Work function, surface energy, maximum atomic spin moment and density of states near the Fermi level for films with (0001) faces

For each of 11 films with (0001) faces, the work function, surface energy, maximum atomic spin moment and density of states near the Fermi level were calculated using PBEsol as implemented in VASP, and the results are collected in the following table.

```
crystal         crystal structure    film  work function (eV)  surface energy (J/m²)  max. spin moment of an atom (μB)  DOS within 0.2 eV of the Fermi level (states/eV per atom)
TiOF(0001)                   R-3m  11.5 Å                 4.0                   0.24                             0.940                                                      0.717
LiFe6Ge4(0001)               R-3m  19.1 Å                 4.9                   1.74                             1.943                                                      0.755
VGe2(0001)                 P6_222   8.8 Å                 4.3                   1.76                             1.253                                                      0.806
MgNi4S6(0001)                 R-3   5.3 Å                 4.8                   1.04                             0.489                                                      0.885
Co3Mo(0001)              P6_3/mmc   8.1 Å                 5.2                   3.02                             0.615                                                      1.077
Co(0001)                 P6_3/mmc   6.0 Å                 5.1                   2.53                             1.651                                                      1.176
Fe3Ni2(0001)                 R-3m  12.1 Å                 3.9                   2.60                             3.014                                                      1.270
CoNi2(0001)             CdI2 type   6.0 Å                 5.0                   2.17                             1.751                                                      1.417
Mn3Ge(0001)              P6_3/mmc   8.2 Å                 4.7                   2.24                             2.089                                                      1.488
Tb(0001)                      hcp   5.6 Å                 3.4                   0.98                             5.829                                                      7.450
Sm(0001)                      hcp   8.9 Å                 3.0                   0.69                             5.740                                                      9.117
```

Sm(0001) shows the highest density of states near the Fermi level of all entries, 9.117 states/eV per atom. At the other end of the range lies TiOF(0001), with 0.717 states/eV per atom. On the whole, the density of states near the Fermi level tends to be higher where the maximum atomic spin moment is larger. The trend does not hold for LiFe6Ge4(0001) and Co3Mo(0001). The maximum atomic spin moment is larger for LiFe6Ge4(0001) (1.943 μB) than for Co3Mo(0001) (0.615 μB), but the density of states near the Fermi level of LiFe6Ge4(0001), 0.755 states/eV per atom, is lower than the 1.077 states/eV per atom of Co3Mo(0001).